## Computed formation energy, mean nearest-neighbour distance and density of crystals of space group R3m

Calculated values of formation energy, mean nearest-neighbour distance and density follow for 6 crystals of space group R3m. Method: rev-vdW-DF2. Program: CP2K 2026.2. The mean atomic mass is not a calculated result. It follows from the formula.

```json
[
  {"crystal": "MoS2", "formation energy (eV/atom)": -1.06, "mean atomic mass (u)": 53, "mean nearest-neighbour distance (Å)": 2.4210, "density (g/cm³)": 4.9},
  {"crystal": "Ge2SnSb2S6", "formation energy (eV/atom)": -0.36, "mean atomic mass (u)": 64, "mean nearest-neighbour distance (Å)": 2.6611, "density (g/cm³)": 4.4},
  {"crystal": "Ge4Se3S", "formation energy (eV/atom)": -0.35, "mean atomic mass (u)": 70, "mean nearest-neighbour distance (Å)": 2.6099, "density (g/cm³)": 5.0},
  {"crystal": "Ge2SnSb2Se6", "formation energy (eV/atom)": -0.28, "mean atomic mass (u)": 89, "mean nearest-neighbour distance (Å)": 2.7898, "density (g/cm³)": 5.5},
  {"crystal": "Ge2SnSb2Te6", "formation energy (eV/atom)": -0.15, "mean atomic mass (u)": 116, "mean nearest-neighbour distance (Å)": 2.9943, "density (g/cm³)": 5.9},
  {"crystal": "Pt2SnSb2Te6", "formation energy (eV/atom)": -0.09, "mean atomic mass (u)": 138, "mean nearest-neighbour distance (Å)": 2.9493, "density (g/cm³)": 7.9}
]
```

The formation energy ranges from -1.06 eV/atom for MoS2 to -0.09 eV/atom for Pt2SnSb2Te6. Sorted by mean atomic mass, the crystals stand in exactly the same order as sorted by formation energy. There is no exception. The 3 crystals that contain sulfur have a mean formation energy of -0.59 eV/atom. The others average -0.17 eV/atom.